### Crystals that contain nitrogen: calculated density and mean nearest-neighbour distance

For 7 crystals that contain nitrogen, we calculated the density and mean nearest-neighbour distance with r2SCAN+SOC, using the unnamed code. The results are given below. The mean atomic mass follows from the formula alone and does not depend on the calculations.

| crystal | density (g/cm³) | mean atomic mass (u) | mean nearest-neighbour distance (Å) |
|---|---|---|---|
| SiGeSnN4 (Pm) | 5.1 | 39.4 | 1.8149 |
| Ge2SnN4 (Pm) | 5.6 | 45.7 | 1.8746 |
| ZnSnN2 (Pna2_1) | 6.5 | 53.0 | 2.0495 |
| Hf3Ta5N8 (Amm2) | 14.8 | 97.0 | 2.2131 |
| TaN (WC type) | 15.0 | 97.5 | 2.2248 |
| Hf2N (CdI2 type) | 13.3 | 123.7 | 2.2566 |
| Zr2CN (Pmmn) | 6.9 | 52.1 | 2.3044 |

The highest density in the set belongs to TaN, at 15.0 g/cm³, while SiGeSnN4 has the lowest density, at 5.1 g/cm³. A higher mean atomic mass is, in most cases, accompanied by a higher density.

The trend does not hold for ZnSnN2 and Zr2CN. Although the mean atomic mass of ZnSnN2 is higher (53.0 u compared with 52.1 u), its density is lower, at 6.5 g/cm³ against 6.9 g/cm³. Despite its heavier atoms, ZnSnN2 has the lower density. Its volume per atom is 13.46 Å³, compared with 12.58 Å³ for Zr2CN. For the 3 crystals that contain tin, the mean density is 5.7 g/cm³. The remaining crystals average 12.5 g/cm³.